# Mean nearest-neighbour distance and net spin moment per atom for a set of crystals of space group P4/mmm that contain oxygen

Each row is one of 11 crystals of space group P4/mmm that contain oxygen. The columns give the mean nearest-neighbour distance and net spin moment per atom. These were calculated in CP2K 2026.2 with PBE.

| crystal | mean nearest-neighbour distance (Å) | net moment per atom (μB) |
|---|---|---|
| Ba2TiVO6 | 2.161 | 0.1 |
| Ba2VSnO6 | 2.186 | 0.1 |
| Ba2HfVO6 | 2.185 | 0.1 |
| Ba2ZrVO6 | 2.189 | 0.1 |
| Ba2TaRuO6 | 2.171 | 0.1 |
| Sr2TiMnO6 | 2.095 | 0.3 |
| Ba2NbFeO6 | 2.173 | 0.4 |
| Sr2CrAgO4 | 2.230 | 0.5 |
| BaSrMn2O6 | 2.109 | 0.6 |
| BaCaFe2O6 | 2.083 | 0.7 |
| MnCdO2 | 2.324 | 1.2 |

No clear tendency connects the mean nearest-neighbour distance with the net spin moment per atom in these crystals. The mean net spin moment per atom is 0.1 μB for the crystals that contain vanadium. There are 4 of them. The mean for all other crystals is 0.5 μB.